Mean nearest-neighbour distance and band gap computed for a set of films that contain tellurium

Each of the 13 films that contain tellurium in the table was calculated with PBE in GPAW 26.7.0, and the table gives the resulting mean nearest-neighbour distance and band gap.

| crystal | crystal structure | film | mean nearest-neighbour distance (Å) | band gap (eV) |
|---|---|---|---|---|
| BaTe(110) | rock salt | 12.5 Å | 3.4520 | 1.254 |
| Pb3TeSe2(100) | Immm | 12.8 Å | 2.9481 | 1.003 |
| CdSnTe3(11-20) | R3m | 8.7 Å | 2.8593 | 0.756 |
| MnCrTe2(110) | P4/mmm | 8.6 Å | 2.8107 | 0.000 |
| HgTe(10-10) | P3_221 | 15.1 Å | 2.7427 | 0.875 |
| CrGeTe2(100) | Pnnm | 6.8 Å | 2.7392 | 0.000 |
| SrMgTeSe(11-20) | R3m | 4.3 Å | 2.7105 | 2.108 |
| PdTe2(10-10) | CdI2 type | 10.6 Å | 2.6712 | 0.000 |
| CuBiTeSe(010) | Pmc2_1 | 8.7 Å | 2.5349 | 0.207 |
| GaCuTe2(11-20) | R-3m | 4.0 Å | 2.4708 | 1.315 |
| In2TeC(11-20) | R3m | 6.0 Å | 2.3539 | 0.292 |
| Be2Cd2TeS3(11-20) | P3m1 | 9.8 Å | 2.2866 | 1.386 |
| Al4TeSeC2(11-20) | – | 7 Å, Se at the surface | 2.0683 | 0.951 |

Sorting the crystals by mean nearest-neighbour distance does not bring any clear order into their band gaps. Of all the entries, BaTe(110) reaches the largest mean nearest-neighbour distance and Al4TeSeC2(11-20) the smallest, with 3.4520 Å and 2.0683 Å respectively.